Calculations with PBE in GPAW gave the minimum direct gap, volume per atom and density of 10 crystals of two elements, which are listed in the table. The mean atomic mass was worked out from the formula and was not part of the computed results.

| crystal | minimum direct gap (eV) | volume per atom (Å³) | mean atomic mass (u) | density (g/cm³) |
|---|---|---|---|---|
| TiO2 (P4_2/mnm) | 1.9 | 10.692 | 26.62 | 4.1 |
| Ta2O5 (Pmm2) | 2.7 | 12.767 | 63.13 | 8.2 |
| Al2S3 (C2/m) | 1.7 | 19.231 | 30.03 | 2.6 |
| Si7Ge (P-4m2) | 0.7 | 20.894 | 33.65 | 2.7 |
| Al2Se3 (C2/m) | 0.8 | 22.858 | 58.18 | 4.2 |
| BaC2 (I4/mmm) | 2.4 | 23.321 | 53.78 | 3.8 |
| KCl (CsCl type) | 5.1 | 27.824 | 37.27 | 2.2 |
| GeSe2 (Fdd2) | 1.6 | 33.792 | 76.86 | 3.8 |
| CsCl (CsCl type) | 5.0 | 36.971 | 84.18 | 3.8 |
| Rb2Se (antifluorite) | 2.1 | 44.443 | 83.30 | 3.1 |

A higher mean atomic mass tended to go with a larger volume per atom in this table. An example that did not follow was Ta2O5 against KCl. The mean atomic mass was 63.13 u for Ta2O5 and 37.27 u for KCl, yet the volume per atom of Ta2O5 (12.767 Å³) was smaller than that of KCl (27.824 Å³). The volume per atom ranged from 10.692 Å³ for TiO2 to 44.443 Å³ for Rb2Se.